For 9 crystals that contain selenium, the table gives the density, volume per atom and band gap obtained from rVV10 calculations in VASP.

```
crystal    structure  density (g/cm³)  volume per atom (Å³)  band gap (eV)
Se2C            Pbcn            3.284                 28.64            1.7
SnSeS          P-3m1            5.021                 25.33            0.5
PtSeO           P3m1           10.136                 15.84            0.0
PdSe2         P2_1/c            6.403                 22.85            0.0
Re2TeSeS2       P3m1            8.386                 21.22            0.0
Se2C        P4_2/mnm            3.187                 29.51            1.6
ZrSe2       P6_3/mmc            5.272                 26.16            0.0
ThSe3         P2_1/m            6.507                 29.92            0.9
VMoSe3S         P3m1            5.615                 20.50            0.0
```

At 29.92 Å³, the volume per atom of ThSe3 is the largest in the set. That of PtSeO, 15.84 Å³, is the smallest. Where the volume per atom is larger, the band gap is usually larger too. With a volume per atom of 29.92 Å³, ThSe3 exceeds Se2C (Pbcn) (28.64 Å³) in this respect, yet the band gap of ThSe3, 0.9 eV, is smaller than that of Se2C (Pbcn), 1.7 eV. Although the volume per atom of Se2C (P4_2/mnm) (29.51 Å³) is close to that of ThSe3 (29.92 Å³), the band gaps are clearly apart, 1.6 eV and 0.9 eV.